**Computed lattice parameter a, longitudinal speed of sound, transverse speed of sound and bulk modulus of selected crystals of space group I-42d**

Listed here are 13 crystals of space group I-42d together with their lattice parameter a, longitudinal speed of sound, transverse speed of sound and bulk modulus. The values come from PBE calculations run in the unnamed code.

\begin{tabular}{lrrrr}
\hline
crystal & a (Å) & longitudinal speed of sound (km/s) & transverse speed of sound (km/s) & bulk modulus (GPa) \\
\hline
Si2PbN4 & 6.918 & 6.6 & 3.582 & 169 \\
Hf2GeN4 & 7.395 & 5.2 & 2.793 & 147 \\
ZnSiP2 & 5.419 & 6.8 & 4.021 & 84 \\
ZnGeP2 & 5.500 & 5.9 & 3.476 & 74 \\
ZnSnP2 & 5.702 & 5.2 & 2.978 & 65 \\
AlCuSe2 & 5.647 & 4.7 & 2.490 & 64 \\
ZnGeAs2 & 5.749 & 4.6 & 2.697 & 59 \\
CdSnP2 & 5.979 & 4.5 & 2.495 & 57 \\
InAgS2 & 5.927 & 4.0 & 1.845 & 52 \\
InAgSe2 & 6.194 & 3.4 & 1.600 & 45 \\
SiSe2 & 5.984 & 3.2 & 1.956 & 19 \\
SnSe2 & 6.299 & 2.0 & 1.172 & 10 \\
HfSe2 & 6.271 & 1.6 & 1.016 & 7 \\
\hline
\end{tabular}

In most cases, a crystal whose longitudinal speed of sound is higher also has a higher bulk modulus. One exception is ZnGeP2. Its longitudinal speed of sound of 5.9 km/s is higher than the 5.2 km/s of Hf2GeN4, but its bulk modulus, 74 GPa, is lower than that of Hf2GeN4, 147 GPa. On average, the longitudinal speed of sound is 3.0 km/s for the 5 crystals that contain selenium, and 5.3 km/s for the rest.